# Calculated band gap, minimum optical phonon frequency, density of states near the Fermi level and density for crystals that contain cadmium

Listed are 13 crystals that contain cadmium with their band gap, minimum optical phonon frequency, density of states near the Fermi level and density, as calculated with PBE in VASP.

```
crystal       structure  band gap (eV)  min. optical phonon at Γ (cm⁻¹)  DOS within 0.2 eV of the Fermi level (states/eV per atom)  density (g/cm³)
Sc3CdC            Pm-3m          0.000                            119.6                                                        1.3             4.51
Li2LaCd         Heusler          0.000                             74.5                                                        1.2             4.71
CdNi3C            Pm-3m          0.000                            125.0                                                        0.8             8.63
InCdSn2         Heusler          0.000                             53.0                                                        0.6             7.18
LiMgCd     half-Heusler          0.000                            125.5                                                        0.5             3.46
Mg2TlCd           F-43m          0.000                             72.3                                                        0.5             6.18
SrAlCdSi2          P3m1          0.000                             72.4                                                        0.4             3.87
CdAu3        Cu3Au type          0.000                             64.2                                                        0.3            15.72
MgCd2       cubic Laves          0.000                            -36.9                                                        0.3             6.02
CdAg2Pb            Pmm2          0.000                             47.2                                                        0.3             9.99
Cd2AsCl            R-3m          0.000                            -40.1                                                        0.2             5.65
Cd2AsF            P-6m2          0.000                            -33.9                                                        0.1             5.58
Cd2SeS           P4/mmm          0.000                             32.0                                                        0.1             6.25
```

- The minimum optical phonon frequency ranges from -40.1 cm⁻¹ for Cd2AsCl to 125.5 cm⁻¹ for LiMgCd.
- A higher minimum optical phonon frequency generally goes with a higher density of states near the Fermi level in this set.
- An exception: the minimum optical phonon frequency of LiMgCd is higher than that of Li2LaCd (125.5 cm⁻¹ against 74.5 cm⁻¹), whereas its density of states near the Fermi level is lower (0.5 states/eV per atom against 1.2 states/eV per atom).
- The tendency also fails for SrAlCdSi2 and InCdSn2. With minimum optical phonon frequency values of 72.4 cm⁻¹ and 53.0 cm⁻¹, SrAlCdSi2 has the higher minimum optical phonon frequency, yet its density of states near the Fermi level, 0.4 states/eV per atom, is lower than that of InCdSn2, 0.6 states/eV per atom.

The phonon frequencies below include negative values for imaginary modes. These indicate that the structure is not stable in this form.